Crystals of space group P6_3/mmc that contain aluminium: formation energy and volume per atom

For each of 10 crystals of space group P6_3/mmc that contain aluminium, the table gives formation energy and volume per atom. These are PBE results obtained with VASP 6.6.1.

```
crystal       formation energy (eV/atom)  volume per atom (Å³)
Ba2Ca2Al3Fe2                        0.08                  26.6
Nd2CrAl3                           -0.21                  22.9
Mg3Al                               0.00                  20.9
GdAlCu                             -0.36                  20.4
AlSn2N                              0.41                  19.1
YAl9Co                             -0.25                  17.5
Mg3Mn3Al7                          -0.06                  16.2
Hf2AlCo3                           -0.49                  14.2
YAlO3                              -3.26                  12.0
TaAlNi6                            -0.42                  11.8
```

Formation energy: maximum 0.41 eV/atom (AlSn2N), minimum -3.26 eV/atom (YAlO3). As a tendency, formation energy is higher in crystals whose volume per atom is larger. Compare Nd2CrAl3 and AlSn2N: volume per atom 22.9 Å³ against 19.1 Å³, formation energy -0.21 eV/atom against 0.41 eV/atom. Here the larger volume per atom comes with a formation energy that is lower. YAlO3 and TaAlNi6 have nearly the same volume per atom (12.0 Å³ and 11.8 Å³) but clearly different formation energies (-3.26 eV/atom and -0.42 eV/atom).